Listed below are 9 crystals that contain tantalum together with their minimum optical phonon frequencies. These values were obtained from PBEsol calculations in VASP. The mean atomic mass is included for reference. It is determined by the formula, not by the calculations.

```
crystal             min. optical phonon at Γ (cm⁻¹)  mean atomic mass (u)
Ta3Cu2 (I4/mmm)                                98.7                 134.0
LuTaS4 (P-4m2)                                −73.6                  80.7
TaAl5CuMo (P4/mmm)                             73.9                  59.4
NaTa2AgO6 (Amm2)                               15.3                  58.9
TaAlN2O (C2/m)                                −70.6                  50.4
TaCr3CN3 (P3m1)                               148.1                  48.9
Ca2ScTaO6 (Fm-3m)                            −228.8                  40.2
TaAl12 (Im-3)                                 123.2                  38.8
Mg2TaAlO6 (Fm-3m)                            −310.9                  35.3
```

Of the crystals in the table, TaCr3CN3 has the highest minimum optical phonon frequency, at 148.1 cm⁻¹, and Mg2TaAlO6 has the lowest, at −310.9 cm⁻¹. From these data, no systematic connection between minimum optical phonon frequency and mean atomic mass can be identified. For the 4 crystals in the table that contain oxygen, the mean minimum optical phonon frequency amounts to −148.8 cm⁻¹. The remaining crystals average 74.1 cm⁻¹. The table reports phonon frequencies, with imaginary frequencies given as negative values. A negative entry therefore signals that the structure is not stable in its present form.